For this table we calculated the bulk modulus, elastic constant C11 and Young's modulus of 7 crystals of space group R3m, using PBE+D3 as implemented in SIESTA 5.4.2. Unlike the other columns, the mean atomic mass needs no calculation. The formula gives it.

| crystal | bulk modulus (GPa) | C11 (GPa) | mean atomic mass (u) | Young's modulus (GPa) |
|---|---|---|---|---|
| Al2PN | 113.0 | 181 | 25 | 141.07 |
| Mg2PCl | 33.1 | 72 | 29 | 30.58 |
| MgGeN2 | 118.4 | 216 | 31 | 152.02 |
| Mg2PBr | 30.1 | 63 | 40 | 26.23 |
| Mg2PI | 27.3 | 64 | 52 | 26.42 |
| NaAgBrCl | 30.3 | 42 | 62 | 25.02 |
| Sb2TeSeS | 38.7 | 89 | 96 | 60.78 |

Try ranking the rows. By Young's modulus or by elastic constant C11, the sequence is identical. Not one crystal changes place.